Results for crystals of space group P4/mmm: band gaps

We calculated the band gaps of 10 crystals of space group P4/mmm with rSCAN, using VASP. The results are collected in the table. All structures come from a preceding relaxation carried out with r2SCAN. Unlike the other columns, the mean atomic mass is taken from the formula, not from the calculations. It should be remembered that not all of these crystals need be makeable. The calculations do not decide this, and some exist only on paper.

| crystal | mean atomic mass (u) | band gap (eV) |
|---|---|---|
| HgPbSeS | 130 | 0.0 |
| MnIr | 124 | 0.0 |
| CdPbSeS | 108 | 0.0 |
| ZnPbSeS | 96 | 0.0 |
| SrCaHf2O6 | 58 | 4.3 |
| Ba2NbAlO6 | 49 | 0.7 |
| MgCdO2 | 42 | 1.0 |
| Mg2SeS | 40 | 2.8 |
| BaZrAl2O6 | 38 | 2.1 |
| SrCaTi2O6 | 32 | 2.3 |

Crystals with a higher mean atomic mass mostly have a smaller band gap. The tendency does not hold for SrCaHf2O6 and BaZrAl2O6. With 58 u against 38 u, SrCaHf2O6 has the higher mean atomic mass, but with 4.3 eV against 2.1 eV, its band gap is larger.